Crystals of space group R-3: elastic constant C11 and mean nearest-neighbour distance

The table holds calculated elastic constant C11 and mean nearest-neighbour distance for 9 crystals of space group R-3. All runs used r2SCAN+D3(BJ) in the unnamed code.

| crystal | C11 (GPa) | mean nearest-neighbour distance (Å) |
|---|---|---|
| Al2O3 | 499.5 | 1.84 |
| MgGeO3 | 390.0 | 1.89 |
| MgTiO3 | 352.1 | 1.90 |
| NaNbO3 | 221.0 | 1.98 |
| NaTaO3 | 236.7 | 2.00 |
| MgSnO3 | 313.6 | 2.03 |
| Lu2O3 | 296.3 | 2.17 |
| CdPSe3 | 86.1 | 2.31 |
| CdAsSe3 | 80.4 | 2.41 |

For mean nearest-neighbour distance, the range runs from 1.84 Å for Al2O3 up to 2.41 Å for CdAsSe3. Where the mean nearest-neighbour distance is larger, the elastic constant C11 is usually lower. I note an exception in MgSnO3 and NaNbO3. The mean nearest-neighbour distance is 2.03 Å for MgSnO3 and 1.98 Å for NaNbO3, and the elastic constant C11 is 313.6 GPa and 221.0 GPa, so the elastic constant C11 of MgSnO3 is higher.